### Crystals of space group Fm-3m that contain tungsten compared by density and volume per atom

For 8 crystals of space group Fm-3m that contain tungsten, the density and volume per atom below were calculated with LAK in VASP 6.6.1. The mean atomic mass is not a calculated result. It follows from the formula.

| crystal | density (g/cm³) | volume per atom (Å³) | mean atomic mass (u) |
|---|---|---|---|
| TaW3 | 18.211 | 16.70 | 183 |
| CuW3 | 16.627 | 15.36 | 154 |
| W3Mo | 16.593 | 16.20 | 162 |
| AlW3 | 15.223 | 15.78 | 145 |
| WMo3 | 11.955 | 16.38 | 118 |
| Ba2WMoO6 | 7.696 | 14.03 | 65 |
| K2WSnO6 | 6.179 | 12.81 | 48 |
| WMoO6 | 5.611 | 13.90 | 47 |

The volume per atom ranges from 12.81 Å³ for K2WSnO6 to 16.70 Å³ for TaW3. Crystals with a higher mean atomic mass mostly have a larger volume per atom. CuW3 breaks this tendency: its mean atomic mass is higher than that of WMo3 (154 u against 118 u), yet its volume per atom is smaller (15.36 Å³ against 16.38 Å³). Those that contain oxygen, 3 in all, average 13.58 Å³ in volume per atom. The remaining crystals average 16.08 Å³.